The table below lists the formation energy, transverse speed of sound and Poisson's ratio of 9 crystals of four elements, all of which were calculated with PET-OMAD-S in UPET.

```
crystal,formation energy (eV/atom),transverse speed of sound (km/s),Poisson's ratio
Ti2VPd3Ge3 (Amm2),-0.617,2.7,0.328
Mg4Te2SeS (P1),-1.046,1.9,0.357
ZnCd3TeSe3 (P3m1),-0.528,1.7,0.358
ZnAl4CdSe8 (C2),-0.778,2.2,0.256
Y2ScAlN4 (Cmmm),-1.555,4.7,0.227
GaIn4BSb6 (Cm),0.092,1.9,0.309
HfTiTaN3 (P3m1),-1.668,3.4,0.292
La2ZnAgSb4 (P-4m2),-0.708,1.9,0.315
Hf4NbC3N2 (Imm2),-1.358,3.7,0.225
```

The transverse speed of sound and the formation energy appear to be inversely linked, since a higher transverse speed of sound generally comes with a lower formation energy in this set. Not all crystals fit this pattern, as the case of Ti2VPd3Ge3 and Mg4Te2SeS shows: the transverse speed of sound of Ti2VPd3Ge3 is higher (2.7 km/s against 1.9 km/s), while its formation energy is higher (−0.617 eV/atom against −1.046 eV/atom). A mean formation energy of −1.527 eV/atom is found for the 3 crystals that contain nitrogen, against −0.598 eV/atom for all the others. The formation energy ranges from −1.668 eV/atom for HfTiTaN3, which has the lowest formation energy, up to 0.092 eV/atom for GaIn4BSb6, which has the highest formation energy.